## Change in volume per atom, distance to the site's neighbours and maximum gap near the Fermi level across a set of point defects in crystals that contain indium

For 8 point defects in crystals that contain indium I calculated the change in volume per atom, distance to the site's neighbours and maximum gap near the Fermi level with r2SCAN, using VASP. The results are in the table.

```
crystal     crystal structure                      defect  change in volume (%)  mean distance to neighbours (Å)  max. gap near the Fermi level (eV)
YScInN3                    Cm   S-doped, cell of 24 atoms                 4.275                             2.54                               1.392
In6SbAs2P3               P31m                    16.7% Pb                 3.936                             2.81                               0.209
In4AsP3                 I-42m  Te-doped, cell of 32 atoms                 3.109                             2.87                               0.645
InAlSb2                   R3m  Cd-doped, cell of 28 atoms                 0.822                             2.81                               0.783
AlGaIn2Sb4               Amm2  Zn-doped, cell of 32 atoms                -1.574                             2.64                               0.273
Y2Sc5InN8                C222                      20% Ti                -2.486                             2.21                               0.676
CuInS2                  P-4m2                      25% Zn                -3.322                             2.35                               0.732
MgAlInO4                 Imma  Si-doped, cell of 28 atoms                -3.359                             1.82                               3.400
```

Crystals with a larger change in volume per atom mostly had a larger distance to the site's neighbours as well. This did not hold for S-doped YScInN3 compared with Cd-doped InAlSb2. With a larger change in volume per atom of 4.275 % against 0.822 %, S-doped YScInN3 still had a smaller distance to the site's neighbours, 2.54 Å against 2.81 Å.

The change in volume per atom ranged from -3.359 % for Si-doped MgAlInO4 up to 4.275 % for S-doped YScInN3. With almost equal change in volume per atom, -3.322 % for CuInS2 with 25% Zn and -3.359 % for Si-doped MgAlInO4, the two still differed clearly in distance to the site's neighbours, 2.35 Å against 1.82 Å.